### Crystals of space group P-3m1: minimum direct gaps

The table below lists the minimum direct gaps of 10 crystals of space group P-3m1, as calculated with LDA in GPAW. Relaxation of the crystal structures had been carried out beforehand with r2SCAN. The column giving the mean atomic mass follows from the formula and therefore carries no computational uncertainty.

| crystal | mean atomic mass (u) | minimum direct gap (eV) |
|---|---|---|
| SnPb2Te2Se | 145 | 0.30 |
| Pb3Te2Se | 159 | 0.54 |
| CaZn2P2 | 47 | 0.89 |
| Cs2PtC2 | 97 | 1.24 |
| La2YScO6 | 51 | 1.96 |
| ScGa2InO6 | 40 | 2.31 |
| Sr2CaS3 | 52 | 2.84 |
| Sr2CaO3 | 44 | 3.43 |
| LaLuAl2O6 | 46 | 3.65 |
| LaScAl2O6 | 33 | 3.68 |

In general, a higher mean atomic mass goes together with a smaller minimum direct gap in this set, although the relation is not strict. Sr2CaS3 and CaZn2P2 illustrate that the relation is not strict: Sr2CaS3 has the higher mean atomic mass of the two (52 u against 47 u), yet the larger minimum direct gap (2.84 eV against 0.89 eV). At the upper end of the minimum direct gap values stands LaScAl2O6, with 3.68 eV. At the lower end stands SnPb2Te2Se, with 0.30 eV. For the subset of 5 crystals that contain oxygen, the average minimum direct gap amounts to 3.01 eV, whereas the other crystals give an average of 1.16 eV.